A table of density of states near the Fermi level and lattice parameter a for crystals of space group P6_3/mmc that contain silicon

For 10 crystals of space group P6_3/mmc that contain silicon I computed the density of states near the Fermi level and lattice parameter a with PBE in GPAW. The table gives the results.

```
crystal  DOS within 0.2 eV of the Fermi level (states/eV per atom)  a (Å)
Co2Si                                                          0.9  3.898
CrSi                                                           0.6  4.148
Ir2Si                                                          0.5  4.185
Ni2Si                                                          0.6  3.917
Pt2Si                                                          0.4  4.090
NiSi                                                           0.5  3.991
RuSi                                                           0.3  4.070
MnSi                                                           0.8  4.141
Pt2Si3                                                         0.3  3.944
Ru2Si                                                          1.3  4.191
```

Ir2Si and Ru2Si are almost equal in lattice parameter a, at 4.185 Å and 4.191 Å. Their densities of states near the Fermi level, 0.5 states/eV per atom and 1.3 states/eV per atom, are clearly apart. There is no clear pattern connecting the density of states near the Fermi level with the lattice parameter a in these data.